The table lists lattice parameter a, band gap and density for 12 crystals of space group Fm-3m that contain chlorine. All values were calculated with vdW-DF-cx in SIESTA.

| crystal | a (Å) | band gap (eV) | density (g/cm³) |
|---|---|---|---|
| Cs2LiLaCl6 | 10.64 | 4.698 | 3.440 |
| K3LaCl6 | 11.37 | 4.647 | 2.118 |
| Rb2TeCl6 | 10.24 | 2.364 | 3.164 |
| Cs2SnCl6 | 10.38 | 2.185 | 3.551 |
| Rb2SeCl6 | 9.99 | 2.129 | 3.084 |
| Rb2TiCl6 | 9.88 | 2.083 | 2.974 |
| Rb2SnCl6 | 10.10 | 2.029 | 3.235 |
| Cs2AgBiCl6 | 10.77 | 1.704 | 4.225 |
| Cs2AgSbCl6 | 10.67 | 1.256 | 3.873 |
| Cs2AgAsCl6 | 10.39 | 1.121 | 3.914 |
| Cs2InAgCl6 | 10.48 | 0.872 | 4.050 |
| Rb2WCl6 | 9.82 | 0.000 | 3.981 |

The density mostly runs against the band gap. A larger band gap tends to mean a lower density. Compare Cs2LiLaCl6 with Rb2TiCl6. Cs2LiLaCl6 has the larger band gap (4.698 eV against 2.083 eV), but its density is higher (3.440 g/cm³ against 2.974 g/cm³). The band gap is almost equal for Cs2LiLaCl6 (4.698 eV) and K3LaCl6 (4.647 eV). The density is not: 3.440 g/cm³ against 2.118 g/cm³. Cs2LiLaCl6 has the largest band gap in the table, 4.698 eV. Rb2WCl6 has the smallest band gap, 0.000 eV.